The table below collects the minimum optical phonon frequency and longitudinal speed of sound of 16 crystals of space group P6_3/mmc, all of which were calculated at the PET-OMat-S level with UPET 0.3.1.

| crystal | min. optical phonon at Γ (cm⁻¹) | longitudinal speed of sound (km/s) |
|---|---|---|
| Zr3CN2 | 73.55 | 7.7 |
| TaMoN2 | 108.93 | 7.5 |
| ScReC2 | 97.42 | 7.1 |
| AlMo3C2 | 54.74 | 6.8 |
| Mn2Mo | 101.94 | 6.4 |
| FeRu3 | 106.62 | 6.4 |
| Ti2SnP | 74.13 | 5.5 |
| ZrAs | 87.87 | 5.4 |
| Sc2GaFe3 | 105.42 | 5.3 |
| Hf4GaN3 | 36.78 | 5.3 |
| CrNiGe | 55.33 | 5.1 |
| FeMoSn | -45.55 | 4.6 |
| InCo2 | -96.53 | 4.2 |
| GdCuSb | 51.72 | 3.9 |
| HfAg3 | 26.98 | 3.6 |
| LaGaAu | 14.12 | 3.2 |

LaGaAu has the lowest longitudinal speed of sound in the table, 3.2 km/s, whereas that of Zr3CN2, 7.7 km/s, is the highest. On the whole, the minimum optical phonon frequency and the longitudinal speed of sound rise together: where the minimum optical phonon frequency is higher, the longitudinal speed of sound is usually higher too.

One departure from the trend concerns Sc2GaFe3 and AlMo3C2. Although the minimum optical phonon frequency of Sc2GaFe3 is higher, at 105.42 cm⁻¹ compared with 54.74 cm⁻¹, its longitudinal speed of sound is lower, 5.3 km/s against 6.8 km/s. Zr3CN2 and Ti2SnP have nearly the same minimum optical phonon frequency, 73.55 cm⁻¹ and 74.13 cm⁻¹, but clearly different longitudinal speeds of sound, 7.7 km/s and 5.5 km/s.

Imaginary phonon frequencies appear in the table with a negative sign. Wherever they occur, the structure in its present form is not stable.